## A table of computed formation energy and volume per atom for crystals of space group I-4

The table lists 12 crystals of space group I-4 with their formation energy and volume per atom. We calculated these values with LDA, using GPAW.

```
crystal      formation energy (eV/atom)  volume per atom (Å³)
YTaSiGeO8                       −3.0459                 9.984
SiGeO4                          −2.4166                14.792
ZnAlInS4                        −0.9249                20.880
NaSrLiGeS4                      −1.3242                20.893
AgAuHgSiS4                      −0.3474                21.036
Al2HgS4                         −0.9527                21.383
LiAl2AgSe4                      −0.8296                22.725
ZnAlBiS4                        −0.7001                22.943
AlCdCuHgSe4                     −0.5009                23.826
AgAuHgSiSe4                     −0.1611                24.359
Hg2SnSe4                        −0.2675                26.572
YInAg2Se4                       −0.6560                27.198
```

We observe a positive trend between the formation energy and the volume per atom. Exceptions may occur. AgAuHgSiS4 and ZnAlBiS4 run against this trend. AgAuHgSiS4 has the higher formation energy (−0.3474 eV/atom against −0.7001 eV/atom). Yet its volume per atom is smaller (21.036 Å³ against 22.943 Å³). We separate the 3 crystals that contain germanium from the rest. Their mean volume per atom is 15.223 Å³, against 23.436 Å³ for the others.